Calculated band gaps for crystals that contain tin

Values of band gaps were calculated for 8 crystals that contain tin using mBJ+SOC in VASP 6.6.1 and are tabulated here. The calculations use geometries relaxed earlier with r2SCAN. The mean atomic mass is computed from the formula and is not an output of the calculations.

| crystal | mean atomic mass (u) | band gap (eV) |
|---|---|---|
| SnO2 (P6_222) | 50.2 | 4.0 |
| K2Sn2Se5 (C2/c) | 78.9 | 1.6 |
| Si4Sn (I-4m2) | 46.2 | 0.7 |
| Si3Sn (P3m1) | 50.7 | 0.4 |
| RbSnI3 (cubic perovskite) | 117.0 | 0.3 |
| SnPb3Se4 (Pm-3m) | 132.0 | 0.0 |
| Sn3PbSe4 (Pm-3m) | 109.9 | 0.0 |
| SnPbSe2 (P4/mmm) | 121.0 | 0.0 |

Despite a similar mean atomic mass of 50.2 u for SnO2 and 50.7 u for Si3Sn, the two differ in band gap: 4.0 eV against 0.4 eV. Ranked by mean atomic mass, the crystals largely fall in the reverse order in band gap, but the match is not exact. SnO2 is an exception to this: its mean atomic mass is higher than that of Si4Sn (50.2 u against 46.2 u), yet its band gap is larger (4.0 eV against 0.7 eV). Of the crystals listed, 3 contain lead. Their mean band gap is 0.0 eV, while the others average 1.4 eV.